For 13 crystals that contain nitrogen I calculated the mean nearest-neighbour distance and density with PBEsol, using Quantum ESPRESSO 7.5. The results are in the table. The mean atomic mass was not a result of the calculations but followed from the formula.

| crystal | structure | mean nearest-neighbour distance (Å) | mean atomic mass (u) | density (g/cm³) |
|---|---|---|---|---|
| CsZrAuN2 | P-4m2 | 2.40 | 89.82 | 7.018 |
| Ga2In4As5N | C2 | 2.37 | 82.28 | 5.764 |
| Zr2CN | Pmmn | 2.29 | 52.12 | 7.052 |
| Hf3CN2 | P-3m1 | 2.25 | 95.92 | 13.631 |
| Ga3SbN2 | I-4m2 | 2.13 | 59.82 | 6.136 |
| VWCN | P2/m | 2.10 | 65.20 | 11.636 |
| BaLi4N2 | I4_1/amd | 2.09 | 27.59 | 3.137 |
| Ta3V3N4 | P4mm | 2.07 | 75.17 | 11.638 |
| Ga3In5N8 | Cmm2 | 2.04 | 55.96 | 6.738 |
| AlBN2 | P4/mmm | 1.91 | 16.45 | 3.912 |
| HfSi2GeSn2N8 | Cm | 1.90 | 46.91 | 7.051 |
| Al8C3N4 | R-3m | 1.89 | 20.53 | 3.087 |
| MgCN2 | P6_3/mmc | 1.47 | 16.08 | 2.460 |

The mean nearest-neighbour distance ranged from 1.47 Å for MgCN2 up to 2.40 Å for CsZrAuN2. Crystals with a higher mean atomic mass mostly had a larger mean nearest-neighbour distance as well. Ta3V3N4 and Zr2CN did not fit this. The mean atomic mass of Ta3V3N4 was higher (75.17 u against 52.12 u), but its mean nearest-neighbour distance was smaller, 2.07 Å against 2.29 Å. I found a further exception in Hf3CN2 compared with Ga2In4As5N. The mean atomic mass of Hf3CN2 was higher (95.92 u vs. 82.28 u), but the mean nearest-neighbour distance of Hf3CN2 was smaller (2.25 Å vs. 2.37 Å).